Density and lattice parameter a for a set of crystals of space group R-3m that contain platinum

This table holds calculated density and lattice parameter a for 9 crystals of space group R-3m that contain platinum. The method is LDA, the unnamed program.

| crystal | density (g/cm³) | a (Å) |
|---|---|---|
| NiPt2RuSi2 | 11.735 | 3.29 |
| Cu4Pt | 12.497 | 2.59 |
| PtIr | 22.505 | 2.73 |
| FeNiPt2Si2 | 11.004 | 3.55 |
| CoNiPt2Si2 | 11.184 | 3.60 |
| AuPt | 20.870 | 2.79 |
| NiPt2IrSi2 | 13.345 | 3.37 |
| CoPt | 16.539 | 2.65 |
| NiPdPt2Si2 | 11.633 | 3.37 |

Of all entries, PtIr has the highest density (22.505 g/cm³) and FeNiPt2Si2 the lowest (11.004 g/cm³). A higher density tends to go with a smaller lattice parameter a. Against this tendency, AuPt has a higher density than Cu4Pt (20.870 g/cm³ against 12.497 g/cm³) and yet a larger lattice parameter a (2.79 Å against 2.59 Å). For the 5 crystals that contain silicon, the mean density is 11.780 g/cm³. For the rest it is 18.103 g/cm³.

Such calculations leave open whether all of these crystals can be made. Several exist only on paper.